Point defects in crystals that contain germanium: maximum shift of a host atom and outward shift of the neighbours

This table covers 18 point defects in crystals that contain germanium. For each crystal it gives maximum shift of a host atom and outward shift of the neighbours. The values come from PET-MAD-S 1.6 calculations run in UPET 0.3.1.

| crystal | crystal structure | defect | max. shift of a host atom (Å) | mean outward shift of neighbours (Å) |
|---|---|---|---|---|
| Zr2TaGe2 | P4/mbm | Zr vacancy, cell of 39 atoms | 0.3 | −0.130 |
| Ge4Se7S | C2 | Ge vacancy (next to 4 Se), cell of 35 atoms | 1.0 | −0.610 |
| Si5Ge3 | R3m | Si-on-Ge antisite (site 3 of 3), cell of 32 atoms | 0.0 | −0.036 |
| Si2Ge3C | Cm | Ge-on-Si antisite (next to 2 C), cell of 36 atoms | 0.1 | 0.109 |
| Si3Ge2Sn | P3m1 | Sn vacancy, cell of 23 atoms | 0.5 | −0.365 |
| Si4GeSn3 | R3m | Sn-on-Si antisite (next to 4 Si), cell of 32 atoms | 0.2 | 0.152 |
| GeSnSe4 | – | Ge vacancy, sheet, cell of 35 atoms | 2.3 | −0.300 |
| Li2CdSiGe2 | R3m | Ge-on-Si antisite, cell of 24 atoms | 0.1 | 0.057 |
| Si2Ge3Sn | I-4m2 | Si vacancy, +1% biaxial strain in the (001) plane, cell of 53 atoms | 0.4 | −0.297 |
| Si2GeC | R3m | C vacancy, cell of 27 atoms | 1.5 | −0.252 |
| Si3Ge4Sn | P-43m | Si-on-Ge antisite, cell of 32 atoms | 0.0 | −0.042 |
| WMoSi2Ge2 | Cm | W-on-Mo antisite, cell of 36 atoms | 0.0 | 0.003 |
| PdPtGe2 | Pmn2_1 | Pt vacancy, cell of 31 atoms | 0.2 | −0.065 |
| Ti3TaSi2Ge2 | Pmmm | Ta vacancy, cell of 31 atoms | 0.2 | −0.070 |
| W2Si3Ge | Amm2 | Ge-on-Si antisite (next to 3 Ge, 2 Si and 5 W), cell of 36 atoms | 0.0 | 0.021 |
| Si6GeSnC6 | R3m | C-on-Si antisite (site 2 of 6), cell of 42 atoms | 0.7 | −0.173 |
| SiGeS4 | I-4 | Si-on-S antisite, cell of 30 atoms | 0.7 | −0.120 |
| Si3GeC2 | C222 | Ge-on-Si antisite (next to 3 C and 1 Ge), cell of 24 atoms | 0.1 | 0.068 |

The data show an inverse tendency. A larger maximum shift of a host atom generally comes with a smaller outward shift of the neighbours. The Sn-on-Si antisite in Si4GeSn3 and the Si-on-Ge antisite in Si3Ge4Sn are an example of an exception. Although the maximum shift of a host atom of the Sn-on-Si antisite in Si4GeSn3 is larger, at 0.2 Å against 0.0 Å, its outward shift of the neighbours is larger, at 0.152 Å against −0.042 Å. The largest outward shift of the neighbours in the table is that of the Sn-on-Si antisite in Si4GeSn3, 0.152 Å. The smallest is that of the Ge vacancy in Ge4Se7S, −0.610 Å.